### Calculated band gap, electron affinity, surface energy and ionisation energy of films that contain selenium

For 13 films that contain selenium, the band gap, electron affinity, surface energy and ionisation energy were calculated with PBEsol, using GPAW. The results are collected in the following table.

```
crystal           crystal structure    film  band gap (eV)  electron affinity (eV)  surface energy (J/m²)  ionisation energy (eV)
Ge4TeSeS2(010)                   Cm   7.9 Å           0.73                     4.1                   0.29                   4.849
ZnSe(110)               zinc blende  13.9 Å           1.65                     4.0                   0.42                   5.653
Te8Se(100)                       C2   7.4 Å           0.76                     4.1                   0.20                   4.858
Bi2Se3(100)                    Pnma  11.7 Å           0.93                     4.4                   0.15                   5.283
Ga2Se3(0001)                 P6_122  16.0 Å           0.96                     4.9                   0.10                   5.821
Zn3BeSeS3(11-20)               P3m1   5.6 Å           2.62                     3.5                   0.44                   6.120
Ga2SeS2(010)                     Cc   6.6 Å           1.92                     4.0                   0.37                   5.885
Cu2GeSe2S(100)               Cmc2_1   5.8 Å           0.65                     4.5                   0.27                   5.105
Pb5TeSe4(100)                  C2/m  18.9 Å           0.44                     4.0                   0.44                   4.476
Cd2SeS(100)                  Pmn2_1   6.3 Å           1.60                     4.1                   0.41                   5.739
Hg2SeS(11-20)                  P3m1   8.5 Å           0.89                     4.7                   0.18                   5.583
HgSe(11-20)                wurtzite  10.9 Å           0.55                     4.8                   0.18                   5.369
NaSbTeSe(11-20)                 R3m  10.6 Å           0.81                     3.8                   0.43                   4.628
```

As a tendency, the electron affinity decreased across the table as the surface energy increased. An exception was found in Pb5TeSe4(100) and NaSbTeSe(11-20). Although the surface energy was higher for Pb5TeSe4(100) (0.44 J/m²) than for NaSbTeSe(11-20) (0.43 J/m²), the electron affinity of Pb5TeSe4(100) was larger: 4.0 eV against 3.8 eV.